Point defects in crystals that contain oxygen: maximum gap near the Fermi level, distance to the site's neighbours and change in volume per atom

Included here are 11 point defects in crystals that contain oxygen, each with its maximum gap near the Fermi level, distance to the site's neighbours and change in volume per atom. The calculations were carried out in the unnamed code at the PBEsol level.

```
crystal,crystal structure,defect,max. gap near the Fermi level (eV),mean distance to neighbours (Å),change in volume (%)
Sr2ZnMoO6,I4/m,"W-doped, cell of 40 atoms",2.29,1.917,0.197
GdTaO4,C2/c,"N-doped, cell of 24 atoms",2.32,1.929,0.725
Mg2SiO4,P-3m1,"In-doped, cell of 42 atoms",4.03,2.043,2.626
MgZn2O3,Cm,8.33% In,1.14,2.092,2.447
AlAgO2,P6_3/mmc,25% As,0.87,2.118,5.769
AgAuO,Cmme,"Cd-doped, cell of 24 atoms",0.41,2.124,-1.388
Y2ZnNiO6,R-3,"Cd-doped, cell of 40 atoms",0.99,2.211,3.773
SnO2,rutile,25% Na,1.15,2.238,5.511
LaGaS2O,Pbcm,"P-doped, cell of 40 atoms",1.48,2.249,3.512
MgZnO2,Cm,"La-doped, cell of 32 atoms",1.74,2.251,4.865
YTaO4,P2/c,6.25% Se,3.20,2.469,12.458
```

The largest change in volume per atom in the table belongs to YTaO4 with 6.25% Se (12.458 %), and the smallest to Cd-doped AgAuO (-1.388 %). In most cases, the entries with a larger change in volume per atom are also those with a larger distance to the site's neighbours. The trend does not hold for AlAgO2 with 25% As and P-doped LaGaS2O. Although AlAgO2 with 25% As has the larger change in volume per atom of the two (5.769 % versus 3.512 %), its distance to the site's neighbours of 2.118 Å is smaller than that of P-doped LaGaS2O (2.249 Å).